Density, lattice parameter c and shear modulus for crystals of space group Cmmm that contain germanium

The table lists the density, lattice parameter c and shear modulus of 13 crystals of space group Cmmm that contain germanium, calculated with SevenNet-l3i5 in SevenNet 0.13.0.

| crystal | density (g/cm³) | c (Å) | shear modulus (GPa) |
|---|---|---|---|
| SiGeO4 | 5.2 | 2.79 | 154.61 |
| LuMgScGe2 | 6.3 | 4.06 | 32.75 |
| GeSnO4 | 6.3 | 3.08 | 100.62 |
| MnGeO4 | 5.4 | 2.92 | 101.66 |
| VGeO4 | 5.2 | 3.00 | 109.63 |
| Ge4TeSe3 | 5.7 | 4.08 | 33.25 |
| LuYMgGe2 | 6.6 | 4.22 | 34.06 |
| RuGeO4 | 6.3 | 3.03 | 85.30 |
| LaLuMgGe2 | 6.8 | 4.36 | 31.02 |
| HfGeO4 | 7.8 | 3.07 | 107.52 |
| CrGeO4 | 5.3 | 2.97 | 90.33 |
| GeTeO4 | 6.1 | 3.16 | 73.62 |
| ZrGeO4 | 5.5 | 3.10 | 98.55 |

Where the lattice parameter c is larger, the shear modulus is mostly lower. HfGeO4 and CrGeO4 run against the tendency. HfGeO4 has the larger lattice parameter c, 3.07 Å against 2.97 Å, yet the higher shear modulus, 107.52 GPa against 90.33 GPa. Another exception concerns GeSnO4, whose lattice parameter c of 3.08 Å is larger than the 3.03 Å of RuGeO4, but whose shear modulus of 100.62 GPa is higher than the 85.30 GPa of RuGeO4.